## Volume per atom and density across a set of crystals that contain vanadium

Calculated with PET-OMAD-S in UPET, the volume per atom and density of 14 crystals that contain vanadium are collected in the table below. Unlike the other columns, the mean atomic mass comes from the formula rather than from the calculations.

| crystal | structure | volume per atom (Å³) | mean atomic mass (u) | density (g/cm³) |
|---|---|---|---|---|
| TiVN2 | R-3m | 8.8 | 31.7 | 5.953 |
| HfV3N4 | Pm-3m | 9.3 | 48.4 | 8.637 |
| TiNbVN3 | Imm2 | 9.5 | 39.0 | 6.839 |
| VWB2 | Amm2 | 9.6 | 64.1 | 11.124 |
| TiVC2 | P-6m2 | 11.1 | 30.7 | 4.598 |
| Sr3Ca3V4O14 | Cmmm | 11.6 | 33.8 | 4.826 |
| TaVO5 | Pm | 12.4 | 44.6 | 5.984 |
| TaVO5 | P2_1/m | 12.8 | 44.6 | 5.777 |
| TaNb2VO10 | Cm | 13.2 | 41.3 | 5.202 |
| V6BiN2 | P312 | 13.4 | 60.3 | 7.498 |
| VAl | WC type | 14.1 | 39.0 | 4.604 |
| Ti2NbVSi4 | Pmmm | 14.2 | 44.0 | 5.155 |
| Sc2V2CuPt | P4/mmm | 15.9 | 75.1 | 7.829 |
| V2S5 | I4/mmm | 28.2 | 37.5 | 2.206 |

Taken over the whole table, a higher mean atomic mass is mostly found together with a higher density. With a density of 5.953 g/cm³, TiVN2 exceeds VAl (4.604 g/cm³) in this respect, yet the mean atomic mass of TiVN2, 31.7 u, is lower than that of VAl, 39.0 u.

For VAl, the volume per atom is 14.1 Å³, while for TiVN2 it is 8.8 Å³. That difference makes VAl the less dense of the two despite its heavier atoms. The density ranges from 2.206 g/cm³ for V2S5 to 11.124 g/cm³ for VWB2.